### How single layers compare: electron affinity, ionisation energy and band gap

GPAW was used to compute the electron affinity, ionisation energy and band gap of 9 single layers with PBE0@PBE. The table collects the results. These calculations start from structures that were already relaxed with rev-vdW-DF2.

| crystal | electron affinity (eV) | ionisation energy (eV) | band gap (eV) |
|---|---|---|---|
| PbSe | 2.645 | 5.205 | 2.56 |
| Si3H | 3.134 | 5.298 | 2.16 |
| InBr | 1.915 | 5.849 | 3.93 |
| SiC | 1.834 | 5.850 | 4.02 |
| GaSe | 3.158 | 6.633 | 3.48 |
| AlPN2 | 3.380 | 6.894 | 3.51 |
| AlTlBr4 | 3.120 | 7.318 | 4.20 |
| CdMoTeO6 | 4.001 | 9.327 | 5.33 |
| MoO3 | 6.029 | 9.957 | 3.93 |

As a rule, the band gap goes up with the ionisation energy. It is a tendency, not a law. The tendency does not hold for GaSe and InBr. With 6.633 eV against 5.849 eV, GaSe has the higher ionisation energy, but with 3.48 eV against 3.93 eV, its band gap is smaller. AlPN2 and SiC also go against the trend. AlPN2 has the higher ionisation energy, 6.894 eV against 5.850 eV. Yet its band gap is smaller, at 3.51 eV against 4.02 eV. CdMoTeO6 has the largest band gap in the table, at 5.33 eV. Si3H has the smallest, at 2.16 eV.